Computed densities of states near the Fermi level for crystals that contain vanadium

For 9 crystals that contain vanadium, the table gives the densities of states near the Fermi level. These are calculated values, obtained with LDA in SIESTA. Before these calculations, all structures had been relaxed with PBEsol. The mean atomic mass is included for reference and follows from the formula, not from any calculation.

```
crystal            DOS within 0.2 eV of the Fermi level (states/eV per atom)  mean atomic mass (u)
Ti2VC3 (Immm)                                                            0.3                 30.45
Ti2VC2N (I4mm)                                                           0.4                 30.78
Li2HfVO4 (P4/mmm)                                                        0.3                 38.41
VFeSi2 (P2_1)                                                            0.8                 40.74
TiTaVC3 (Imm2)                                                           0.4                 52.63
Ta2Nb2VN5 (Imm2)                                                         0.4                 66.87
Ta2VCN2 (P3m1)                                                           0.5                 75.48
TaNbV4 (F-43m)                                                           1.5                 79.60
V3Au (Pm-3n)                                                             1.8                 87.45
```

The mean atomic mass and the density of states near the Fermi level tend to move in the same direction here, so crystals with a higher mean atomic mass generally have a higher density of states near the Fermi level. Compare Ta2Nb2VN5 and VFeSi2. The mean atomic mass is higher for Ta2Nb2VN5 (66.87 u against 40.74 u), but the density of states near the Fermi level of Ta2Nb2VN5 is lower (0.4 states/eV per atom against 0.8 states/eV per atom), contrary to the trend. Crystals that contain carbon, 4 in this table, average 0.4 states/eV per atom in density of states near the Fermi level, while the others average 1.0 states/eV per atom. One caution: calculations of this type do not show which of these crystals can be made, and some of them exist only on paper.